Calculated minimum direct gap, energy above the bulk and electron affinity for sheets that contain tellurium

The table lists minimum direct gap, energy above the bulk and electron affinity for 14 sheets that contain tellurium. All values were calculated at the r2SCAN+rVV10 level with VASP 6.6.1.

```
crystal,form,minimum direct gap (eV),energy above the bulk (J/m²),electron affinity (eV)
ScInTe3,single layer,0.996,0.26,4.605
MoTe4Br,2 layers,1.156,0.31,4.002
WMoTe4,3 layers,1.145,0.33,3.837
Bi2Te3,3 layers,0.799,0.30,4.441
Bi4Sb2Te8S,2 layers,0.698,0.29,4.511
PbBi2Te4,2 layers,0.925,0.30,4.347
BiSb5Te6Se3,2 layers,0.623,0.30,4.446
InTe,3 layers,1.233,0.23,4.101
MoTe2,2 layers,1.111,0.36,3.924
WMoTe3Se,2 layers,1.229,0.35,3.983
SiTe2,2 layers,1.584,0.27,3.955
WTe2,4 layers,1.085,0.38,3.758
BiSbTeSe2,2 layers,0.908,0.31,4.712
Ge4TeSe3,2 layers,1.206,0.46,3.571
```

- Of all entries, Ge4TeSe3 has the highest energy above the bulk, 0.46 J/m². InTe has the lowest one, 0.23 J/m².
- A higher energy above the bulk mostly goes with a smaller electron affinity here.
- BiSbTeSe2 breaks the pattern when set beside InTe. Its energy above the bulk is higher (0.31 J/m² against 0.23 J/m²). Its electron affinity, however, is larger (4.712 eV against 4.101 eV).